For 15 crystals of space group C222_1 we compute the maximum atomic spin moment and band gap on the k-point mesh with PBE+U in VASP. The table gives the values. A gap below 0.1 eV counts as zero.

| crystal | max. spin moment of an atom (μB) | gap on the k-point mesh (eV) |
|---|---|---|
| Na7GdIn4 | 7.1 | 0.00 |
| Rb2MnSn2O6 | 4.6 | 1.07 |
| K2MnSi2O6 | 4.6 | 2.93 |
| Mn2Si2Pb2O9 | 3.9 | 0.99 |
| VFeCuO4 | 3.7 | 0.88 |
| K2FeSi2O6 | 3.7 | 2.67 |
| K2Mn2ZnO6 | 3.1 | 0.33 |
| Rb2CoSi2O6 | 2.7 | 3.25 |
| ZnCrCu2O4 | 2.2 | 0.86 |
| Rb2NiSi2O6 | 1.8 | 3.58 |
| K2NiSn2O6 | 1.8 | 1.53 |
| Li2Ni2SbO6 | 1.8 | 0.68 |
| V2Cu4O7 | 0.0 | 0.83 |
| Rb3NaV2O7 | 0.0 | 3.69 |
| Lu3VO7 | 0.0 | 1.59 |

We find no clear connection between the band gap on the k-point mesh and the maximum atomic spin moment here. Averaging over the 4 crystals that contain vanadium, we obtain a maximum atomic spin moment of 0.9 μB. The remaining crystals average 3.4 μB.